The table below gives the ionisation energy, minimum direct gap and electron affinity of 7 films with (11-20) faces, calculated with PBE+D4 in CP2K. The geometries were taken from an earlier relaxation with LDA.

\begin{tabular}{lrrrrr}
\hline
crystal & crystal structure & film & ionisation energy (eV) & minimum direct gap (eV) & electron affinity (eV) \\
\hline
AlGaBiAs(11-20) & R3m & 10.5 Å & 4.427 & 0.4 & 4.1 \\
Na2BrCl(11-20) & R-3m & 11.9 Å & 6.051 & 4.1 & 2.0 \\
Ga2SbAs(11-20) & – & 8 Å, As at the surface & 4.880 & 1.4 & 3.6 \\
GaSb(11-20) & – & 8 Å, Sb at the surface & 4.684 & 1.3 & 3.7 \\
Al2AsP(11-20) & P3m1 & 3.9 Å & 5.892 & 2.3 & 3.8 \\
Ga2SbP(11-20) & – & 8 Å, P at the surface & 5.225 & 1.4 & 3.9 \\
InN(11-20) & wurtzite & 3.5 Å & 5.445 & 1.3 & 4.3 \\
\hline
\end{tabular}

At 4.1 eV, the minimum direct gap of Na2BrCl(11-20) is the largest in the table. The minimum direct gap of AlGaBiAs(11-20), at 0.4 eV, is the smallest. There is a general tendency for a larger minimum direct gap to be accompanied by a higher ionisation energy. Compare Ga2SbAs(11-20) with InN(11-20): the minimum direct gap is 1.4 eV for Ga2SbAs(11-20) and 1.3 eV for InN(11-20), so larger for Ga2SbAs(11-20), whereas the ionisation energy of Ga2SbAs(11-20), 4.880 eV, is lower than that of InN(11-20), 5.445 eV. Taking the 4 crystals that contain gallium separately gives a mean minimum direct gap of 1.1 eV, while the remaining crystals average 2.6 eV.